**Calculated effective hole mass, minimum direct gap and effective electron mass for crystals of space group Amm2 that contain oxygen**

The table below lists the effective hole mass, minimum direct gap and effective electron mass of 10 crystals of space group Amm2 that contain oxygen, all calculated with r2SCAN in GPAW.

```json
[
  {"crystal": "BaZr2PbO6", "hole mass (mₑ)": 1.6, "minimum direct gap (eV)": 4.35, "electron mass (mₑ)": 0.651},
  {"crystal": "KLaHf2O6", "hole mass (mₑ)": 1.4, "minimum direct gap (eV)": 4.31, "electron mass (mₑ)": 0.656},
  {"crystal": "KLaZr2O6", "hole mass (mₑ)": 1.4, "minimum direct gap (eV)": 4.03, "electron mass (mₑ)": 0.708},
  {"crystal": "VIn2PO8", "hole mass (mₑ)": 1.7, "minimum direct gap (eV)": 3.74, "electron mass (mₑ)": 0.581},
  {"crystal": "CaHf2SnO6", "hole mass (mₑ)": 1.6, "minimum direct gap (eV)": 3.69, "electron mass (mₑ)": 0.856},
  {"crystal": "SnPbO3", "hole mass (mₑ)": 1.0, "minimum direct gap (eV)": 3.04, "electron mass (mₑ)": 0.278},
  {"crystal": "CrMoO6", "hole mass (mₑ)": 1.5, "minimum direct gap (eV)": 2.24, "electron mass (mₑ)": 0.962},
  {"crystal": "NbPb2BiO6", "hole mass (mₑ)": 0.7, "minimum direct gap (eV)": 2.16, "electron mass (mₑ)": 0.587},
  {"crystal": "Ti2SnPbO6", "hole mass (mₑ)": 0.5, "minimum direct gap (eV)": 1.84, "electron mass (mₑ)": 1.008},
  {"crystal": "MgZn2CdO4", "hole mass (mₑ)": 0.7, "minimum direct gap (eV)": 1.14, "electron mass (mₑ)": 0.231}
]
```

At the top end for effective hole mass is VIn2PO8 with 1.7 mₑ. At the bottom is Ti2SnPbO6 with 0.5 mₑ. Broadly, the crystals with a larger effective hole mass are the ones with a larger minimum direct gap, though there are exceptions. CaHf2SnO6 and KLaHf2O6 go against it. The effective hole mass of CaHf2SnO6 is larger than that of KLaHf2O6 (1.6 mₑ and 1.4 mₑ), but the minimum direct gap of CaHf2SnO6 is smaller: 3.69 eV compared with 4.31 eV.